The lattice parameter a and formation energy were calculated for 14 crystals of space group Pmmm that contain iridium. The method is PBEsol. The program is the unnamed code.

| crystal | a (Å) | formation energy (eV/atom) |
|---|---|---|
| InFe3Co3Ir | 2.92 | 0.057 |
| Al4CoNi2Ir | 2.90 | −0.708 |
| InFe3CoIr3 | 3.01 | 0.106 |
| InFe3Co2Ir2 | 2.98 | 0.089 |
| MnFe2Ni5Ir4 | 3.59 | −0.061 |
| Co2IrRuSi8 | 3.77 | −0.505 |
| InFe3Ir4 | 3.05 | 0.135 |
| NiIr2RuSi8 | 3.90 | −0.486 |
| MnAlNiIr | 3.20 | −0.418 |
| AlFeNiIr | 3.41 | −0.352 |
| HfNbVIrO8 | 3.12 | −2.307 |
| TiIrSi2 | 3.50 | −0.610 |
| Fe3Ni5Pt3Ir | 3.72 | −0.064 |
| AlCoNiIr | 3.58 | −0.326 |

The largest value of the lattice parameter a is 3.90 Å, for NiIr2RuSi8. The smallest is 2.90 Å, for Al4CoNi2Ir. The lattice parameter a varies without a clear pattern as the formation energy changes. The mean lattice parameter a is 3.72 Å for the crystals that contain silicon. There are 3 of them. The mean for all other crystals is 3.23 Å.